Density and volume per atom of crystals of space group I-42m

The following values of the density and volume per atom refer to 13 crystals of space group I-42m and were obtained from LDA calculations performed with CP2K. While the other quantities are calculated, the mean atomic mass is fixed by the chemical formula.

```
crystal     density (g/cm³)  mean atomic mass (u)  volume per atom (Å³)
AlGaBi2Sb4              6.1                   125                 34.34
CdAg2SnTe4              6.2                   120                 32.26
CdAg2GeTe4              6.1                   114                 30.76
CdAg2SiTe4              6.0                   108                 30.12
CdCu2SnTe4              6.2                   109                 29.03
GaCd2AgSe4              5.8                    90                 25.61
GaInTl2Se4              7.4                   114                 25.49
K2GaInSe4               4.7                    72                 25.39
CdCu2SnSe4              6.0                    84                 23.48
CdCu2GeSe4              5.9                    79                 22.16
Cu2ZnSnSe4              5.9                    78                 22.15
ZnAg2SnS4               5.1                    66                 21.62
NiSi3P4                 3.3                    33                 16.83
```

At the upper end of the volume per atom values stands AlGaBi2Sb4, with 34.34 Å³. At the lower end stands NiSi3P4, with 16.83 Å³. The mean atomic mass and the volume per atom tend to increase together: where the mean atomic mass is higher, the volume per atom is mostly larger too. One departure from this pattern concerns GaInTl2Se4 and CdAg2SiTe4. The mean atomic mass of GaInTl2Se4 is higher (114 u against 108 u), while its volume per atom is smaller (25.49 Å³ against 30.12 Å³). The volume per atom increases monotonically through the series CdAg2SiTe4 30.12 Å³, CdAg2GeTe4 30.76 Å³, CdAg2SnTe4 32.26 Å³, in which one element descends its group. A mean volume per atom of 30.54 Å³ is found for the 4 entries that contain tellurium, compared with 24.12 Å³ for the rest of the table.